Calculated formation energy and electronic permittivity (method PBEsol, code VASP) are tabulated for 17 crystals that contain strontium.

```
crystal	formation energy (eV/atom)	electronic relative permittivity
Sr3PbTe4 (Pm-3m)	-1.3805	9.2
Sr4SeO3 (Pm-3m)	-2.3110	4.5
SrCO3 (R-3c)	-2.3388	2.7
BaSrMgTeO6 (F-43m)	-2.4250	3.9
BaSr2Cl6 (P-6)	-2.5696	3.4
Sr4Cl7F (P-43m)	-2.6702	2.9
Sr2CaMoO6 (Fm-3m)	-2.7340	4.8
SrPb3F8 (Pm-3m)	-2.7642	3.1
BaSrTiSnO6 (I-4)	-2.7808	5.1
Sr2NbGaO6 (Fm-3m)	-2.8287	4.8
SrO (rock salt)	-2.8314	3.9
SrTi2PbO6 (I-42m)	-2.8447	7.5
SrCaO2 (P4/mmm)	-2.8995	3.9
Ba3SrTa2O9 (P-3m1)	-3.0709	4.5
BaSrZr2O6 (Pmm2)	-3.3800	4.8
SrZrO3 (P4/mbm)	-3.3977	4.7
Sr2ZrHfO6 (I4/m)	-3.4556	4.6
```

There is no clear relation between electronic permittivity and formation energy in this table. Crystals that contain lead, 3 in total, average 6.6 in electronic permittivity. The remaining crystals average 4.2.